### Electron affinity, mean nearest-neighbour distance, band gap and ionisation energy for films that contain zinc

This data set lists the electron affinity, mean nearest-neighbour distance, band gap and ionisation energy of 10 films that contain zinc. All values were calculated with PBEsol in GPAW 26.7.0.

| crystal | crystal structure | film | electron affinity (eV) | mean nearest-neighbour distance (Å) | band gap (eV) | ionisation energy (eV) |
|---|---|---|---|---|---|---|
| RbKZn2P2(11-20) | – | 8 Å, Rb at the surface | 2.1 | 2.552 | 1.3 | 3.455 |
| CaZn2Sb2(11-20) | P-3m1 | 8.8 Å | 3.3 | 2.736 | 0.7 | 4.017 |
| Zn2CdTe2Se(11-20) | P3m1 | 8.5 Å | 3.8 | 2.532 | 1.6 | 5.387 |
| ZnCdTe2(110) | I-42d | 4.4 Å | 3.2 | 2.606 | 2.2 | 5.393 |
| RbZnBr3(10-10) | P6_3/mmc | 12.7 Å | 2.4 | 2.775 | 3.2 | 5.641 |
| Zn2CdHgS4(010) | Cm | 9.9 Å | 4.3 | 2.340 | 1.6 | 5.877 |
| ZnCdSeS(11-20) | R3m | 4.1 Å | 3.7 | 2.332 | 2.2 | 5.892 |
| ZnSe(11-20) | wurtzite | 6.0 Å | 3.6 | 2.388 | 2.3 | 5.924 |
| Zn3SeS2(100) | Imm2 | 7.7 Å | 3.7 | 2.291 | 2.3 | 5.934 |
| ZnCd3Se3S(010) | Cm | 4.2 Å | 3.7 | 2.411 | 2.3 | 5.977 |

There is a broad tendency for a larger mean nearest-neighbour distance to go with a smaller electron affinity. CaZn2Sb2(11-20) and RbKZn2P2(11-20) go against this tendency. The mean nearest-neighbour distance of CaZn2Sb2(11-20) is larger (2.736 Å compared with 2.552 Å), but its electron affinity, at 3.3 eV, is larger than the 2.1 eV of RbKZn2P2(11-20). Of the crystals listed, Zn3SeS2(100) has the smallest mean nearest-neighbour distance (2.291 Å) and RbZnBr3(10-10) the largest (2.775 Å).